This table gives the mean nearest-neighbour distance and density of states near the Fermi level of 9 films with (001) faces that contain germanium. All values were calculated with PBEsol using GPAW.

```
crystal          crystal structure                     film  mean nearest-neighbour distance (Å)  DOS within 0.2 eV of the Fermi level (states/eV per atom)
TiGe2(001)                    Fddd                    6.6 Å                                2.639                                                       1.04
Ta3Si4Ge2(001)                   –  13 Å, Si at the surface                                2.564                                                       0.61
Pt2SiGe(001)                P2_1/c                    3.7 Å                                2.445                                                       0.57
BaPtGe(001)                  P2_13                   10.1 Å                                2.641                                                       0.56
PtGe2(001)                    Pnnm                    7.3 Å                                2.454                                                       0.53
TiRu2SiGe2(001)                  –  12 Å, Si at the surface                                2.544                                                       0.48
TaW2Si2Ge(001)                   –  12 Å, Ta at the surface                                2.622                                                       0.46
NbGe2(001)                  I4/mmm                    8.5 Å                                2.634                                                       0.38
Pt2Ge3(001)                   Pnma                    9.3 Å                                2.455                                                       0.34
```

The lowest density of states near the Fermi level in this set is that of Pt2Ge3(001) (0.34 states/eV per atom), and the highest is that of TiGe2(001) (1.04 states/eV per atom). I could not identify a clear trend linking the mean nearest-neighbour distances to the densities of states near the Fermi level in this set. Although their mean nearest-neighbour distances are almost equal, at 2.639 Å for TiGe2(001) and 2.634 Å for NbGe2(001), the density of states near the Fermi level differs clearly: 1.04 states/eV per atom against 0.38 states/eV per atom.